The table below lists the transverse speed of sound and elastic constant C33 of 12 crystals that contain chromium, all calculated with PET-OMat-S in UPET 0.3.1.

| crystal | structure | transverse speed of sound (km/s) | C33 (GPa) |
|---|---|---|---|
| Cr2Te3 | R-3 | 2.034 | 50.8 |
| LiCrSeS | R3m | 2.784 | 84.6 |
| CrNiGe | P6_3/mmc | 2.950 | 106.0 |
| CrPtTe2 | P-3m1 | 1.222 | 120.2 |
| CrAgS2 | R3m | 2.360 | 152.3 |
| Hf2CrCN2 | P3m1 | 3.507 | 308.5 |
| TiCrWN3 | P3m1 | 3.124 | 363.5 |
| TaNbCr2C2 | P3m1 | 3.266 | 394.0 |
| NbCr2WN2 | P4mm | 3.646 | 504.4 |
| TaCrC2 | P-6 | 3.152 | 575.1 |
| CrW2MoN4 | P3m1 | 3.853 | 661.8 |
| VCrMo4N6 | P3m1 | 5.027 | 719.5 |

The elastic constant C33 spans from 50.8 GPa for Cr2Te3 up to 719.5 GPa for VCrMo4N6. On the whole, crystals with a higher elastic constant C33 also have a higher transverse speed of sound, though the pattern is not without exceptions. The tendency does not always hold. For CrPtTe2 the elastic constant C33 is 120.2 GPa, for LiCrSeS it is 84.6 GPa. The transverse speed of sound of CrPtTe2 is 1.222 km/s, which is lower than the 2.784 km/s of LiCrSeS. Averaged over the 5 crystals that contain nitrogen, the elastic constant C33 comes to 511.5 GPa. For the remaining crystals the mean is 211.9 GPa.